This table gives the bulk moduli of 6 crystals that contain osmium. The values come from LDA calculations run in the unnamed plane-wave code. The mean atomic mass follows directly from the formula of each crystal.

```
crystal           bulk modulus (GPa)  mean atomic mass (u)
OsN2 (Pnnm)                      409                  72.7
OsAl (Pm-3m)                     263                 108.6
SiOs (Pm-3m)                     323                 109.2
ZrOs (Pm-3m)                     236                 140.7
OsTe2 (Pa-3)                     153                 148.5
HfOs (CsCl type)                 253                 184.4
```

The highest bulk modulus in the table belongs to OsN2, at 409 GPa. The lowest belongs to OsTe2, at 153 GPa. A higher bulk modulus tends to go with a lower mean atomic mass. The rule does not hold for every pair. Against the trend, the mean atomic mass of SiOs is higher than that of OsAl, at 109.2 u against 108.6 u. This holds although the bulk modulus of SiOs is higher, at 323 GPa against 263 GPa.